# Crystals that contain oxygen compared by band gap and effective electron mass

The table lists band gap and effective electron mass for 8 crystals that contain oxygen, calculated at the BLYP level with VASP 6.6.1. All crystal structures had been relaxed with PBEsol prior to these calculations. The column of mean atomic mass follows directly from each formula.

```
crystal,structure,band gap (eV),electron mass (mₑ),mean atomic mass (u)
HfTiSiGeO8,Pm,1.87,1.0,38
PbTeO3,P2_1/m,2.37,2.1,77
Ga2O3,R-3c,2.84,0.2,37
CaTeO3,P2_1/m,2.94,1.0,43
BaSr2CaZr4O12,Imm2,3.62,0.8,45
ZrO2,P2_1/c,3.70,1.5,41
Si3GeO8,P3m1,4.78,0.6,24
Y3AlO6,R3,4.85,0.7,39
```

Among these crystals, PbTeO3 shows the largest effective electron mass and Ga2O3 the smallest, with 2.1 mₑ and 0.2 mₑ. A higher mean atomic mass tends to go with a larger effective electron mass. One departure: BaSr2CaZr4O12 exceeds ZrO2 in mean atomic mass (45 u against 41 u), while its effective electron mass of 0.8 mₑ is smaller than the 1.5 mₑ of ZrO2.